**Calculated lattice parameter c, shear modulus and lattice parameter b of crystals of space group I2_12_12_1**

The table covers 8 crystals of space group I2_12_12_1. Its columns give the lattice parameter c, shear modulus and lattice parameter b. Every value comes from a calculation with PBEsol in GPAW.

```
crystal   c (Å)  shear modulus (GPa)  b (Å)
ZnSiAsP   10.70                   49   5.49
ZnGeAsP   10.97                   45   5.56
ZnSnAsP   11.52                   36   5.74
AlGaSbAs  11.77                   35   5.92
AlGaBiAs  11.93                   30   6.02
MgGeAsP   10.83                   27   5.91
CdSnAsP   11.79                   27   6.01
MgGeSbAs  11.56                   21   6.26
```

For ZnSiAsP, the shear modulus is 49 GPa. No other crystal here reaches that. At the other end stands MgGeSbAs, with 21 GPa. In most pairs of crystals, the one with the higher shear modulus has the smaller lattice parameter b.

Check AlGaBiAs and MgGeAsP for yourself. AlGaBiAs has the higher shear modulus (30 GPa, against 27 GPa for MgGeAsP), yet its lattice parameter b (6.02 Å) is larger than that of MgGeAsP (5.91 Å). Of the crystals listed, 3 contain zinc. Their shear modulus averages 43 GPa, against 28 GPa for the others. The series ZnSiAsP 49 GPa, ZnGeAsP 45 GPa, ZnSnAsP 36 GPa replaces one element by the next one down its group. The shear modulus drops with every replacement.